### Calculated minimum optical phonon frequency, heat capacity at 300 K, entropy at 298 K and estimated Vickers hardness of crystals of space group P-42m

The following table gives the calculated minimum optical phonon frequency, heat capacity at 300 K, entropy at 298 K and estimated Vickers hardness of 10 crystals of space group P-42m. The calculations were carried out with PET-OMAD-S in UPET.

```
crystal     min. optical phonon at Γ (cm⁻¹)  isobaric heat capacity at 300 K (J/(K·mol of atoms))  entropy at 298 K (J/(K·mol of atoms))  estimated Vickers hardness (GPa)
AlGaIn2Sb4                             41.7                                                    24                                     41                              3.51
In4SbAs2P                              47.0                                                    24                                     39                              3.67
AlGaIn2As4                             42.1                                                    23                                     36                              4.34
AlGa2InAs4                             50.1                                                    23                                     34                              4.87
Al4SbAs2P                              77.3                                                    22                                     28                              5.29
Ga4SbAs2P                              69.6                                                    23                                     33                              5.64
Al2GaInP4                              67.9                                                    22                                     26                              5.74
AlGa2InP4                              69.8                                                    22                                     27                              5.79
AlGaIn2N4                             129.3                                                    18                                     18                             11.43
Al2GaInN4                             140.7                                                    17                                     15                             13.16
```

As a rule, though not without exceptions, the crystals with the higher minimum optical phonon frequencies are those with the lower heat capacities at 300 K. An exception is provided by In4SbAs2P and AlGaIn2As4. The minimum optical phonon frequency is higher for In4SbAs2P, at 47.0 cm⁻¹ compared with 42.1 cm⁻¹, yet the heat capacity at 300 K of In4SbAs2P is higher, at 24 J/(K·mol of atoms) compared with 23 J/(K·mol of atoms). In the series Al4SbAs2P 77.3 cm⁻¹, Ga4SbAs2P 69.6 cm⁻¹, In4SbAs2P 47.0 cm⁻¹, in which a single element is replaced by the next one down its group, the minimum optical phonon frequency falls at each step.

It should be kept in mind that these calculations say nothing about whether all of the crystals can be made. Some of them exist only on paper.